Crystals that contain phosphorus compared by mean nearest-neighbour distance and effective electron mass

Calculations with rev-vdW-DF2 in CP2K give the mean nearest-neighbour distance and effective electron mass shown here. The set holds 10 crystals that contain phosphorus. The mean atomic mass is not a calculated result. It follows from the formula.

| crystal | structure | mean atomic mass (u) | mean nearest-neighbour distance (Å) | electron mass (mₑ) |
|---|---|---|---|---|
| Cs4HgP2 | R-3m | 113 | 3.107 | 0.28 |
| InP | zinc blende | 73 | 2.578 | 0.03 |
| KSnP | P6_3mc | 63 | 2.857 | 0.13 |
| K4HgP2 | R-3m | 60 | 2.918 | 0.28 |
| Ga2InP3 | I-4m2 | 58 | 2.424 | 0.07 |
| Na4HgP2 | R-3m | 51 | 2.729 | 0.21 |
| Al5GaAs3P3 | P3m1 | 44 | 2.419 | 0.37 |
| SiGeP2 | R3m | 41 | 2.302 | 0.37 |
| VIn2PO8 | Amm2 | 37 | 1.720 | 0.50 |
| Al5InP6 | P3m1 | 36 | 2.398 | 0.36 |

Of all the crystals here, VIn2PO8 has the largest effective electron mass. Its value is 0.50 mₑ. The smallest effective electron mass is that of InP, 0.03 mₑ. Look at mean atomic mass and effective electron mass side by side. A higher mean atomic mass usually comes with a smaller effective electron mass. One exception is Cs4HgP2 compared with Ga2InP3. The mean atomic mass of Cs4HgP2 is higher (113 u against 58 u). Its effective electron mass, 0.28 mₑ, is still larger than the 0.07 mₑ of Ga2InP3.